The values in the table are computed ones: the density of states near the Fermi level and maximum atomic spin moment of 12 crystals of two elements, from PBE runs in FLEUR. Before these calculations, the structures had already been relaxed with PBEsol.

```
crystal  structure  DOS within 0.2 eV of the Fermi level (states/eV per atom)  max. spin moment of an atom (μB)
MnNi3        P-6m2                                                      1.962                              0.00
MnW      CsCl type                                                      1.499                              0.58
VSe      rock salt                                                      1.341                              2.33
Fe3Ni2        R-3m                                                      1.097                              2.65
NiO       P6_3/mmc                                                      1.095                              1.02
MnAl     CsCl type                                                      0.999                              1.86
Co3Cu2        C2/m                                                      0.996                              1.64
Co5Cu3        Fmm2                                                      0.933                              1.66
FeCo          Cmmm                                                      0.854                              2.57
Co3Se4        C2/m                                                      0.760                              0.12
GaFe3     P6_3/mmc                                                      0.697                              2.17
MnAs          Pnma                                                      0.548                              1.70
```

The maximum atomic spin moment does not follow the density of states near the Fermi level in any clear way across these crystals.